# Minimum direct gaps of crystals that contain oxygen

The minimum direct gaps of 7 crystals that contain oxygen were calculated with HSE06, using Quantum ESPRESSO 7.5, and are given in the table. Before these runs, each structure was relaxed with r2SCAN. Mean atomic mass is not a calculated result. It follows from the formula.

```
crystal     structure  minimum direct gap (eV)  mean atomic mass (u)
ZrO2         P4_2/nmc                     5.77                    41
YCuO2            R-3m                     4.22                    46
TiO2           rutile                     3.38                    27
LaTiNO2          Pmma                     1.81                    47
LaCuSO         P4/nmm                     2.91                    63
La2O3           P-3m1                     5.41                    65
Ba3ZrTi2O9       Pmm2                     4.01                    50
```

Here minimum direct gap says little about mean atomic mass. Mean minimum direct gap: 3.07 eV for the 3 crystals that contain titanium, 4.58 eV for the others.

These results do not tell whether every crystal here can be made, and some exist only on paper.